**Densities of states near the Fermi level of crystals that contain indium: calculated values**

Please find below the densities of states near the Fermi level of 9 crystals that contain indium, which I calculated with PBE in CP2K. The column for mean atomic mass requires no calculation, since it follows from the formula.

| crystal | DOS within 0.2 eV of the Fermi level (states/eV per atom) | mean atomic mass (u) |
|---|---|---|
| Ga3InSbN3 (Pmm2) | 0.136 | 60.97 |
| AlIn (CsCl type) | 0.463 | 70.90 |
| BaSrInBiSe6 (F-43m) | 0.680 | 102.26 |
| In2CuAg5 (Pmm2) | 0.337 | 104.07 |
| InAg2 (P6_3/mmc) | 0.258 | 110.19 |
| ZrInCoAu (P4mm) | 0.629 | 115.49 |
| In2Pb (cubic Laves) | 0.493 | 145.61 |
| In3Pt3Sn2 (Pmm2) | 0.391 | 145.89 |
| InAu2 (P6_3/mmc) | 0.275 | 169.59 |

I see no clear relation between the mean atomic mass and the density of states near the Fermi level in this table. The mean atomic mass is 102.26 u for BaSrInBiSe6 and 104.07 u for In2CuAg5, practically the same. The density of states near the Fermi level, by contrast, is 0.680 states/eV per atom and 0.337 states/eV per atom respectively. At 0.680 states/eV per atom, the density of states near the Fermi level of BaSrInBiSe6 is the highest in the table. That of Ga3InSbN3, at 0.136 states/eV per atom, is the lowest.